Data on point defects in crystals that contain selenium: maximum atomic spin moment, distance to the site's neighbours and gap between filled and empty levels

Calculated with r2SCAN in VASP, the maximum atomic spin moment, distance to the site's neighbours and gap between filled and empty levels of 7 point defects in crystals that contain selenium are set out below.

| crystal | crystal structure | defect | max. spin moment of an atom (μB) | mean distance to neighbours (Å) | gap between filled and empty levels (eV) |
|---|---|---|---|---|---|
| BiSeO | I4/mmm | As-doped, cell of 30 atoms | 0.183 | 2.32 | 0.00 |
| GaCuSe2 | I-42d | 25% Mo | 0.859 | 2.45 | 0.02 |
| Sn4Se3S5 | R3m | Al-doped, cell of 24 atoms | 0.178 | 2.53 | 0.00 |
| Zn3SeS2 | Cm | 8.33% Sb | 0.249 | 2.57 | 0.25 |
| ZrSeS2 | – | V-doped, sheet, cell of 32 atoms | 1.334 | 2.60 | 1.18 |
| ZnSe | wurtzite | Sn-doped, cell of 36 atoms | 0.526 | 2.62 | 0.28 |
| WSeS | – | 14.3% Bi, sheet | 0.144 | 2.88 | 0.00 |

Where the gap between filled and empty levels is larger, the maximum atomic spin moment is generally larger too. Zn3SeS2 with 8.33% Sb is an exception: its gap between filled and empty levels is larger than that of GaCuSe2 with 25% Mo (0.25 eV against 0.02 eV), yet its maximum atomic spin moment is smaller (0.249 μB against 0.859 μB).